This section looks at 8 crystals that contain oxygen. For each of them, the elastic constant C11, formation energy, Young's modulus and elastic constant C12 were calculated with optB88-vdW, using SIESTA 5.4.2.

<table>
<tr><th>crystal</th><th>C11 (GPa)</th><th>formation energy (eV/atom)</th><th>Young's modulus (GPa)</th><th>C12 (GPa)</th></tr>
<tr><td>HfO2 (P4_2/nmc)</td><td>366.4</td><td>-3.85</td><td>114.53</td><td>232.32</td></tr>
<tr><td>WMoO4 (P-6m2)</td><td>498.0</td><td>-2.18</td><td>163.78</td><td>178.12</td></tr>
<tr><td>YAlO3 (cubic perovskite)</td><td>381.9</td><td>-3.60</td><td>353.12</td><td>118.05</td></tr>
<tr><td>Rb2Sn2O5 (P4/mmm)</td><td>128.6</td><td>-1.63</td><td>81.65</td><td>107.78</td></tr>
<tr><td>PbO (P4/nmm)</td><td>61.2</td><td>-1.26</td><td>28.01</td><td>60.53</td></tr>
<tr><td>K2SrSb2O7 (I4/mmm)</td><td>208.1</td><td>-1.99</td><td>129.33</td><td>39.75</td></tr>
<tr><td>Sr3SnO (Pm-3m)</td><td>98.8</td><td>-1.83</td><td>93.49</td><td>24.89</td></tr>
<tr><td>Li5AgSO2 (P4/mmm)</td><td>95.9</td><td>-1.60</td><td>53.01</td><td>11.78</td></tr>
</table>

Among these crystals, the formation energy is highest for PbO (-1.26 eV/atom) and lowest for HfO2 (-3.85 eV/atom). On the whole, the elastic constant C11 tends to be lower where the formation energy is higher. WMoO4 departs from this tendency: its formation energy is higher than that of HfO2 (-2.18 eV/atom against -3.85 eV/atom), yet its elastic constant C11 is higher (498.0 GPa against 366.4 GPa).